Table of change in volume per atom and distance to the site's neighbours for point defects in crystals that contain carbon

For 15 point defects in crystals that contain carbon the change in volume per atom and distance to the site's neighbours were computed with PBE, using VASP 6.6.1, and the results are listed below.

| crystal | crystal structure | defect | change in volume (%) | mean distance to neighbours (Å) |
|---|---|---|---|---|
| NbVCN | R3m | 25% Sb | 7.0 | 2.221 |
| Nb3W2C2N3 | P3m1 | 12.5% B | 0.4 | 2.238 |
| Ta5Al2C3 | R-3m | 25% Ge | -0.2 | 2.942 |
| Mg2Se3C2O3 | C2 | N-doped, cell of 30 atoms | 0.6 | 1.253 |
| Si2SnC3 | Imm2 | B-doped, cell of 30 atoms | 1.1 | 1.945 |
| SiC4 | R3m | N-doped, cell of 40 atoms | -0.8 | 1.815 |
| HfC | rock salt | Si-doped, cell of 54 atoms | 1.8 | 2.483 |
| V2CN | P4/mmm | 12.5% B | 0.5 | 2.117 |
| CoNiC2O6 | R-3 | Al-doped, cell of 40 atoms | -0.6 | 1.945 |
| Ba3C | P6_3/mcm | 16.7% Zr | -11.2 | 2.083 |
| VInC2 | P3m1 | 6.25% N | -0.4 | 1.826 |
| Zr2HfCN2 | I4mm | Mo-doped, cell of 30 atoms | -0.8 | 2.329 |
| Si3GePb3C5 | P3m1 | Bi-doped, cell of 36 atoms | 0.6 | 2.308 |
| ZrTaCN | R3m | 14.3% Nb, +4.5% biaxial strain in the (0001) plane | 0.1 | 2.317 |
| SiC | R3m | 12.5% B | -2.6 | 1.931 |

The distance to the site's neighbours is largest for Ta5Al2C3 with 25% Ge, with 2.942 Å, and smallest for N-doped Mg2Se3C2O3, with 1.253 Å. For these crystals, knowing the distance to the site's neighbours does not help much in guessing the change in volume per atom. The distance to the site's neighbours is almost identical for V2CN with 12.5% B (2.117 Å) and Ba3C with 16.7% Zr (2.083 Å), while the change in volume per atom is quite different: 0.5 % against -11.2 %.